**Young's modulus and density for a set of crystals that contain tin**

The table lists the Young's modulus and density of 15 crystals that contain tin, calculated with rVV10 in the unnamed plane-wave code.

```json
[
  {"crystal": "Sr2TiSnO6", "structure": "P4/mmm", "Young's modulus (GPa)": 241.5, "density (g/cm³)": 5.54},
  {"crystal": "Sn2Te3S", "structure": "Fmm2", "Young's modulus (GPa)": 20.1, "density (g/cm³)": 5.18},
  {"crystal": "SnS2", "structure": "P4_2/nmc", "Young's modulus (GPa)": 36.6, "density (g/cm³)": 3.85},
  {"crystal": "Sn4SeS7", "structure": "P3m1", "Young's modulus (GPa)": 51.0, "density (g/cm³)": 4.48},
  {"crystal": "ZrSnS4", "structure": "P2/m", "Young's modulus (GPa)": 49.2, "density (g/cm³)": 3.98},
  {"crystal": "Sn2Te", "structure": "P2_1/m", "Young's modulus (GPa)": 34.1, "density (g/cm³)": 5.33},
  {"crystal": "SnS", "structure": "rock salt", "Young's modulus (GPa)": 78.4, "density (g/cm³)": 4.90},
  {"crystal": "ScSn2SbSe5", "structure": "P3m1", "Young's modulus (GPa)": 58.3, "density (g/cm³)": 5.39},
  {"crystal": "GeSnO4", "structure": "Cmmm", "Young's modulus (GPa)": 240.9, "density (g/cm³)": 6.27},
  {"crystal": "SnCl2", "structure": "CdI2 type", "Young's modulus (GPa)": 21.7, "density (g/cm³)": 3.52},
  {"crystal": "Ba2TiSnO6", "structure": "P4/mmm", "Young's modulus (GPa)": 239.9, "density (g/cm³)": 6.42},
  {"crystal": "Cu2SnCl6", "structure": "R-3", "Young's modulus (GPa)": 24.1, "density (g/cm³)": 3.62},
  {"crystal": "GeSnSeS", "structure": "Pm", "Young's modulus (GPa)": 41.5, "density (g/cm³)": 4.90},
  {"crystal": "SnH22C16Br6N2F2", "structure": "P-1", "Young's modulus (GPa)": 9.6, "density (g/cm³)": 2.42},
  {"crystal": "GeSnO2", "structure": "P4/nmm", "Young's modulus (GPa)": 52.0, "density (g/cm³)": 5.51}
]
```

A higher density is mostly accompanied by a higher Young's modulus. For Sn2Te3S and SnS2 the trend does not hold: Sn2Te3S has the higher density (5.18 g/cm³, 3.85 g/cm³ for SnS2), and its Young's modulus of 20.1 GPa is lower than the 36.6 GPa of SnS2.

A second exception is Sn2Te against Sn4SeS7: the density of Sn2Te is higher (5.33 g/cm³ against 4.48 g/cm³), yet its Young's modulus is lower (34.1 GPa against 51.0 GPa). Despite similar density (5.54 g/cm³ for Sr2TiSnO6, 5.51 g/cm³ for GeSnO2), the Young's modulus differs markedly: 241.5 GPa against 52.0 GPa.